Crystals that contain nitrogen: bulk modulus, formation energy, mean nearest-neighbour distance and shear modulus

This covers 9 crystals that contain nitrogen. For each one the table gives bulk modulus, formation energy, mean nearest-neighbour distance and shear modulus, calculated with PBE in the unnamed code.

| crystal | structure | bulk modulus (GPa) | formation energy (eV/atom) | mean nearest-neighbour distance (Å) | shear modulus (GPa) |
|---|---|---|---|---|---|
| BaSrCa2N2Cl2 | R3m | 50 | −1.4536 | 2.664 | 28 |
| YInN2 | P4/nmm | 154 | −0.6887 | 2.307 | 98 |
| YSc2GaN4 | R3m | 184 | −1.3002 | 2.257 | 86 |
| HfNbN2 | P-6m2 | 282 | −1.3365 | 2.233 | 162 |
| AlIn6N7 | C2/m | 164 | 0.1932 | 2.230 | 97 |
| Zr3TiN2 | Amm2 | 179 | −1.2309 | 2.190 | 93 |
| AlGaIn5N7 | R3m | 134 | −0.0852 | 2.070 | 59 |
| Ge5SnN8 | Pm | 143 | 0.0962 | 1.867 | 65 |
| Mg2ZnSi3N6 | P31m | 153 | −0.6822 | 1.791 | 86 |

The highest shear modulus in the table belongs to HfNbN2 (162 GPa). The lowest belongs to BaSrCa2N2Cl2 (28 GPa). If you sort by bulk modulus, the shear modulus mostly rises along with it. A higher bulk modulus tends to mean a higher shear modulus. It doesn't hold for every pair. YSc2GaN4 has a bulk modulus of 184 GPa and YInN2 one of 154 GPa. Still, the shear modulus of YSc2GaN4 (86 GPa) is lower than that of YInN2 (98 GPa).